This entry collects 11 crystals of two elements. For each one, the mean nearest-neighbour distance and formation energy were calculated with r2SCAN, and the runs were done in VASP.

| crystal | structure | mean nearest-neighbour distance (Å) | formation energy (eV/atom) |
|---|---|---|---|
| BaSr4 | R-3m | 4.311 | 0.011 |
| LaMg2 | Cmcm | 3.319 | -0.036 |
| InAu3 | Cu3Au type | 2.965 | -0.116 |
| TiSe | CsCl type | 2.772 | -0.950 |
| Ta2W3 | Fmmm | 2.755 | -0.061 |
| NiSn | CsCl type | 2.741 | 0.087 |
| W2Mo3 | Fmmm | 2.735 | -0.003 |
| Mg2Ni | antifluorite | 2.633 | 0.117 |
| GaSi | I-4m2 | 2.582 | 0.364 |
| ReC2 | P6_3/mmc | 2.120 | 1.413 |
| SiC | C2 | 1.795 | 0.458 |

There is a general tendency for a higher formation energy to go with a smaller mean nearest-neighbour distance. Do not expect it to hold for every pair. A case that breaks the pattern is BaSr4. Its formation energy of 0.011 eV/atom is higher than the -0.950 eV/atom of TiSe, and yet its mean nearest-neighbour distance, at 4.311 Å, is larger than the 2.772 Å of TiSe. Of all entries, ReC2 has the highest formation energy (1.413 eV/atom) and TiSe has the lowest formation energy (-0.950 eV/atom).